The table lists 9 crystals that contain gallium with their longitudinal speed of sound, estimated Vickers hardness and maximum zone-centre phonon frequency without LO shift. All values were calculated with PET-OMat-S+D3(BJ) in UPET.

| crystal | longitudinal speed of sound (km/s) | estimated Vickers hardness (GPa) | max. phonon at Γ, no LO shift (cm⁻¹) |
|---|---|---|---|
| AlGa4In2N7 (Imm2) | 6.777 | 13.1 | 706.92 |
| AlGa2P2N (Cm) | 6.706 | 9.0 | 667.20 |
| AlGa4P5 (R3m) | 6.293 | 7.6 | 458.36 |
| AlGa2In2P5 (R3m) | 5.553 | 5.9 | 444.80 |
| Al3Ga3As5P (P3m1) | 5.434 | 6.2 | 436.59 |
| Ga4SbAsP2 (Pm) | 4.910 | 5.8 | 348.61 |
| Al2Ga5InSb8 (Cm) | 4.035 | 3.9 | 317.70 |
| GaIn2As2P (I-4m2) | 4.379 | 4.3 | 312.02 |
| GaInSb2 (Pmc2_1) | 3.633 | 3.3 | 207.13 |

AlGa4In2N7 has the highest longitudinal speed of sound in the table, 6.777 km/s. GaInSb2 has the lowest, 3.633 km/s. Crystals with a higher longitudinal speed of sound mostly have a higher estimated Vickers hardness as well. There are exceptions.

Compare AlGa2In2P5 and Al3Ga3As5P: longitudinal speed of sound 5.553 km/s and 5.434 km/s, estimated Vickers hardness 5.9 GPa and 6.2 GPa. Here the crystal with the higher longitudinal speed of sound has the lower estimated Vickers hardness, against the trend. The longitudinal speed of sound is almost equal for AlGa4In2N7 (6.777 km/s) and AlGa2P2N (6.706 km/s). The estimated Vickers hardness is not: 13.1 GPa for AlGa4In2N7, 9.0 GPa for AlGa2P2N. Split the table in two. The 3 crystals that contain antimony have a mean longitudinal speed of sound of 4.193 km/s. The remaining ones average 5.857 km/s.